# A table of band gap on the k-point mesh and formation energy for crystals of space group Cmcm

What follows is a table of 8 crystals of space group Cmcm together with their band gap on the k-point mesh and formation energy. The values are not measured but calculated, using PBE+U as implemented in VASP. A gap below 0.1 eV counts as zero.

```json
[
  {"crystal": "Eu2TmSn5", "gap on the k-point mesh (eV)": 0.0, "formation energy (eV/atom)": -0.558},
  {"crystal": "EuGaSn", "gap on the k-point mesh (eV)": 0.0, "formation energy (eV/atom)": -0.566},
  {"crystal": "GdEr2OsGe3", "gap on the k-point mesh (eV)": 0.0, "formation energy (eV/atom)": -0.687},
  {"crystal": "BaMnGe2O7", "gap on the k-point mesh (eV)": 0.8, "formation energy (eV/atom)": -2.173},
  {"crystal": "VCrO3F", "gap on the k-point mesh (eV)": 0.8, "formation energy (eV/atom)": -2.557},
  {"crystal": "LiMn2O2F3", "gap on the k-point mesh (eV)": 1.6, "formation energy (eV/atom)": -2.571},
  {"crystal": "Y3VPbO8", "gap on the k-point mesh (eV)": 2.4, "formation energy (eV/atom)": -3.221},
  {"crystal": "KHfMnF7", "gap on the k-point mesh (eV)": 4.8, "formation energy (eV/atom)": -3.659}
]
```

Comparing the band gap on the k-point mesh with the formation energy, one finds that a larger band gap on the k-point mesh goes with a lower formation energy in most of the table. The highest formation energy in the table belongs to Eu2TmSn5 and the lowest to KHfMnF7, the two values being -0.558 eV/atom and -3.659 eV/atom. A mean formation energy of -2.929 eV/atom is found for the 3 crystals that contain fluorine, and of -1.441 eV/atom for the rest.